This table holds the calculated minimum direct gaps of 14 crystals that contain hafnium. The calculations were done in GPAW 26.7.0 at the HSE06@PBE level. The crystal structures had been relaxed with r2SCAN+D3(BJ) before these calculations. The mean atomic mass is taken from the formula of each crystal rather than from the calculations.

```
crystal,minimum direct gap (eV),mean atomic mass (u)
HfSn3S8 (P-3m1),1.6,65.9
HfSn2SeS5 (Cm),1.9,72.8
HfS2 (P6_3mc),3.0,80.9
ZrHfSe2S2 (Cm),1.5,82.0
HfPt2S6 (P-31m),2.1,84.6
Hf3SeS5 (R3),2.4,86.1
ZrHfSe3S (Cm),1.3,89.8
ZrHf2Te2S4 (C2/m),1.6,92.4
Hf4Se3S5 (Cm),1.7,92.6
HfSeS (P2/m),1.6,96.5
ZrHfSe4 (P2/c),1.4,97.6
ZrHf2Se6 (C2/m),1.3,102.4
ZrHf4Se10 (P-3m1),2.2,106.3
HfSe2 (CdI2 type),2.4,112.1
```

Averaged over the 6 crystals that contain zirconium, the minimum direct gap is 1.6 eV. For the remaining crystals the mean is 2.1 eV. If you sort the crystals by minimum direct gap, the mean atomic mass does not rise or fall in any clear pattern. A calculation of this kind doesn't tell us whether a crystal can be made. Some of the crystals listed here exist only on paper.